# A table of mean nearest-neighbour distance and density for crystals of space group P-3m1

For this part of the report we calculated the mean nearest-neighbour distance and density of 14 crystals of space group P-3m1 using vdW-DF-C09 in SIESTA, and the results are collected in the table.

```
crystal,mean nearest-neighbour distance (Å),density (g/cm³)
LiMo3S6,2.4367,5.02
Al2Se3,2.5268,4.41
LiMo3Se6,2.5746,6.74
NiCu2PdSn4,2.5997,8.55
NiAu2PdSn4,2.6755,10.48
NiAg2PdSn4,2.6806,8.60
GeSnSe4,2.6904,5.78
ZrSnSe4,2.7179,5.73
GaSbCl,2.7928,5.11
GaSbBr,2.8515,5.68
TiTa,2.8551,10.89
Cd3Te2Se,2.9306,7.21
Sn3Te2Se,3.1002,6.29
Cs3SnPb2Br9,3.1228,4.71
```

The density and the mean nearest-neighbour distance do not seem to be connected in any clear way here. TiTa comes out with the highest density in the table, 10.89 g/cm³, while Al2Se3 has the lowest, 4.41 g/cm³. We can follow a single element down its group in NiCu2PdSn4 8.55 g/cm³, NiAg2PdSn4 8.60 g/cm³, NiAu2PdSn4 10.48 g/cm³. The density increases at each step.